### The minimum direct gap, mean nearest-neighbour distance and surface energy of films with (11-20) faces that contain oxygen

We computed the minimum direct gap, mean nearest-neighbour distance and surface energy of 7 films with (11-20) faces that contain oxygen at the r2SCAN level in the unnamed code, and the table gathers the values.

| crystal | crystal structure | film | minimum direct gap (eV) | mean nearest-neighbour distance (Å) | surface energy (J/m²) |
|---|---|---|---|---|---|
| CaRu2O6(11-20) | P-31m | 10.4 Å | 0.285 | 1.9116 | 0.888 |
| Sr2ScBiO6(11-20) | R-3 | 8.7 Å | 1.514 | 2.1059 | 1.225 |
| CaZnO2(11-20) | R-3m | 8.0 Å | 1.856 | 2.1364 | 1.411 |
| Y2ScAlO6(11-20) | P-6m2 | 5.3 Å | 3.487 | 1.9621 | 1.317 |
| ZnSiO3(11-20) | R-3 | 7.1 Å | 3.549 | 1.7534 | 1.288 |
| Al3GaO6(11-20) | R-3 | 9.8 Å | 4.130 | 1.7987 | 1.703 |
| LiAlO2(11-20) | R-3m | 11.2 Å | 4.273 | 1.8890 | 2.306 |

Crystals with a higher surface energy mostly show a larger minimum direct gap too, although not every pair need follow this. CaZnO2(11-20) and ZnSiO3(11-20) run against this pattern. CaZnO2(11-20) has the higher surface energy (1.411 J/m² vs. 1.288 J/m²), and still its minimum direct gap, 1.856 eV, is smaller than the 3.549 eV found for ZnSiO3(11-20). Averaged over the 3 crystals that contain aluminium, the minimum direct gap is 3.963 eV. For the remaining crystals it is 1.801 eV. Of all the entries, LiAlO2(11-20) reaches the largest minimum direct gap (4.273 eV), while CaRu2O6(11-20) has the smallest minimum direct gap (0.285 eV).